The calculations used LDA in GPAW and cover 8 films with (001) faces. For each, the table gives the density of states near the Fermi level, work function and surface energy.

```
crystal,crystal structure,film,DOS within 0.2 eV of the Fermi level (states/eV per atom),work function (eV),surface energy (J/m²)
NiSi(001),Pnma,10.9 Å,0.362,4.63,2.21
SiC(001),rock salt,16.2 Å,0.204,4.79,1.70
YTiO3(001),Pnma,10.4 Å,0.595,3.34,1.55
TiSi2(001),Fddd,6.3 Å,0.870,3.98,2.22
TiN(001),rock salt,8.3 Å,0.515,3.08,1.75
RhRu2(001),C2/c,8.5 Å,1.215,5.43,2.99
Be3Cu(001),C2/m,19.3 Å,0.153,4.63,2.43
Ga2Cu(001),P4/mmm,5.8 Å,0.483,4.69,1.13
```

For these crystals, knowing the surface energy says little about the work function. Across the table, the surface energy spans from 1.13 J/m² for Ga2Cu(001) up to 2.99 J/m² for RhRu2(001).